## Table of density, volume per atom and density of states near the Fermi level for crystals of two elements

For 9 crystals of two elements, we calculated the density, volume per atom and density of states near the Fermi level with rSCAN in VASP, and the results are listed in the table.

```
crystal   structure  density (g/cm³)  volume per atom (Å³)  DOS within 0.2 eV of the Fermi level (states/eV per atom)
IrS2         rutile              8.1                17.621                                                       0.87
TaCo3    Cu3Au type             12.7                11.652                                                       0.73
FeNi         P4/mmm              8.6                11.087                                                       0.60
HfSi           Cmmm              9.8                17.499                                                       0.43
LiGa3    Cu3Au type              5.6                15.996                                                       0.31
PtSn4          Ccce              9.3                23.867                                                       0.28
Al3Pd2        P-3m1              6.1                15.879                                                       0.22
MoB3           R-3m              5.8                 9.141                                                       0.11
GeSn           Imm2              5.5                28.968                                                       0.06
```

The density of states near the Fermi level runs from 0.06 states/eV per atom for GeSn up to 0.87 states/eV per atom for IrS2. A higher density of states near the Fermi level usually goes with a higher density in this table. This is a tendency, and it has exceptions. The tendency does not hold everywhere. Take IrS2 and HfSi: IrS2 has the higher density of states near the Fermi level, 0.87 states/eV per atom against 0.43 states/eV per atom, but its density of 8.1 g/cm³ is lower than the 9.8 g/cm³ of HfSi.